Below are the longitudinal speed of sound, Debye temperature and density of states near the Fermi level of 6 crystals of space group I-4m2 that contain antimony. The calculations used PBEsol as implemented in VASP 6.6.1.

| crystal | longitudinal speed of sound (km/s) | elastic Debye temperature (K) | DOS within 0.2 eV of the Fermi level (states/eV per atom) |
|---|---|---|---|
| In3SbN2 | 3.747 | 127 | 0.307 |
| In2BSb3 | 3.765 | 211 | 0.143 |
| Ga2InSb2As | 3.982 | 240 | 0.386 |
| In2BSb2As | 4.013 | 235 | 0.120 |
| In2BSb2P | 4.276 | 258 | 0.101 |
| Ga2BSbAs2 | 4.889 | 331 | 0.058 |

Ga2InSb2As has the highest density of states near the Fermi level in the table, 0.386 states/eV per atom, and Ga2BSbAs2 has the lowest density of states near the Fermi level, 0.058 states/eV per atom. Crystals with a higher density of states near the Fermi level mostly have a lower longitudinal speed of sound. Ga2InSb2As and In3SbN2 go against this tendency. Ga2InSb2As has the higher density of states near the Fermi level (0.386 states/eV per atom against 0.307 states/eV per atom), yet its longitudinal speed of sound is higher: 3.982 km/s against 3.747 km/s.